This table collects calculated shear modulus and Debye temperature for 10 crystals that contain selenium. The method throughout is PET-OMat-S, and the program is UPET.

| crystal | shear modulus (GPa) | elastic Debye temperature (K) |
|---|---|---|
| Be4CdSe4S (Imm2) | 41 | 379.4 |
| Ge2TeSe (R-3m) | 32 | 263.5 |
| Ba4Se3S (Pm-3m) | 22 | 214.5 |
| Pb2TeSe (R-3m) | 19 | 161.6 |
| Zn2Cd4Se3S3 (P3m1) | 19 | 220.3 |
| Cd4Hg2Se3S3 (P3m1) | 15 | 179.3 |
| MnCu3Se2S2 (Cmm2) | 15 | 217.9 |
| BeCd4Te4Se (R3m) | 15 | 175.0 |
| Hg5TeSe2S2 (Imm2) | 14 | 146.4 |
| Mn5HgTe4Se2 (P3m1) | 11 | 153.4 |

The shear modulus and the Debye temperature tend to go together here. Where the shear modulus is higher, the Debye temperature is mostly higher as well. One exception is Pb2TeSe. Its shear modulus is higher than that of MnCu3Se2S2 (19 GPa against 15 GPa), yet its Debye temperature is lower (161.6 K against 217.9 K).